For 15 crystals that contain tin, the table gives minimum direct gaps. The values come from r2SCAN calculations run in VASP. The structures used here had earlier been relaxed with PBE. Only the mean atomic mass is not calculated. It is fixed by the formula.

| crystal | minimum direct gap (eV) | mean atomic mass (u) |
|---|---|---|
| TiSnO4 (P-4m2) | 2.9 | 38.4 |
| SiGeSn2O8 (Cmm2) | 1.8 | 38.8 |
| SrTi2SnO6 (Fm-3m) | 1.9 | 39.8 |
| Sn3CO8 (P3m1) | 0.5 | 41.3 |
| GeSnO4 (Cmmm) | 1.3 | 42.6 |
| Sr2TiSnO6 (P4mm) | 3.5 | 43.8 |
| TiSnS4 (Imma) | 0.2 | 49.1 |
| GeSn2N4 (Pm) | 0.7 | 52.3 |
| Ti2SnPb3O9 (P4/mmm) | 2.1 | 65.3 |
| La2SnPbO6 (I4/m) | 1.9 | 70.0 |
| K2SnBr6 (P4/mnc) | 1.9 | 75.1 |
| SnS (Pnma) | 1.4 | 75.4 |
| SnPb2S3 (I4/mmm) | 0.2 | 104.9 |
| CsSnI2Cl (Pmmm) | 2.0 | 108.2 |
| SnPb5Se2S4 (C2/m) | 0.5 | 120.1 |

Mean atomic mass does not follow minimum direct gap in any clear way here. The 4 crystals that contain sulfur have a mean minimum direct gap of 0.6 eV, the others one of 1.9 eV.